## Minimum direct gap, formation energy, density and volume per atom of crystals of space group Pmm2

Calculated minimum direct gap, formation energy, density and volume per atom are tabulated for 15 crystals of space group Pmm2. Calculations were done with PBE in the unnamed plane-wave code.

| crystal | minimum direct gap (eV) | formation energy (eV/atom) | density (g/cm³) | volume per atom (Å³) |
|---|---|---|---|---|
| AlGaIn2AsP3 | 0.829 | -0.345 | 4.241 | 24.18 |
| Al4SbAs2P | 0.839 | -0.419 | 3.509 | 24.28 |
| Hf3TiS8 | 1.117 | -1.402 | 4.383 | 26.52 |
| Ba2NbGaO6 | 1.613 | -2.619 | 6.486 | 13.65 |
| SrSn2PbO6 | 1.753 | -1.746 | 7.395 | 14.11 |
| SrCaSn2O6 | 1.863 | -2.109 | 5.546 | 13.81 |
| TiSnPb2O6 | 1.894 | -1.820 | 8.120 | 13.84 |
| ZrSnPb2O6 | 2.200 | -1.908 | 8.190 | 14.60 |
| Zr2HfTiO8 | 2.301 | -3.235 | 6.650 | 11.17 |
| SrCaTi2O6 | 2.415 | -3.118 | 4.324 | 12.27 |
| Ba2ZrTiO6 | 2.766 | -3.186 | 5.935 | 14.26 |
| Zr3SiO8 | 2.797 | -2.998 | 5.271 | 11.28 |
| Si3SnO8 | 3.087 | -2.204 | 4.997 | 9.17 |
| SrHf2PbO6 | 3.367 | -2.899 | 8.543 | 14.54 |
| SrCaHf2O6 | 4.051 | -3.258 | 6.743 | 14.30 |

Where the minimum direct gap is larger, the formation energy is usually lower. Compare Si3SnO8 (minimum direct gap 3.087 eV, formation energy -2.204 eV/atom) with Zr2HfTiO8 (minimum direct gap 2.301 eV, formation energy -3.235 eV/atom). Si3SnO8 has the larger minimum direct gap, yet the higher formation energy. A mean minimum direct gap of 2.509 eV is found for the 12 crystals that contain oxygen, against 0.928 eV for the rest.

PBE usually overestimates volumes slightly, and densities are then slightly too low.